## Results for crystals that contain nitrogen: band gaps

For 7 crystals that contain nitrogen, we calculated band gaps with B3LYP as implemented in PySCF 2.15.1, and the results are collected below. The geometries come from an earlier relaxation with r2SCAN. The mean atomic mass column is not a result of the calculations but follows from the formula.

| crystal | structure | mean atomic mass (u) | band gap (eV) |
|---|---|---|---|
| GaN | zinc blende | 42 | 3.25 |
| Li3N | P6_3/mmc | 9 | 3.02 |
| B3P2N | P3m1 | 18 | 2.52 |
| B2PN | P-4m2 | 17 | 2.25 |
| B2AsN | P-4m2 | 28 | 1.58 |
| Al3P2N | P3m1 | 26 | 1.55 |
| Al2PN | P3m1 | 25 | 0.94 |

Knowing the band gap of a crystal here tells you little about its mean atomic mass.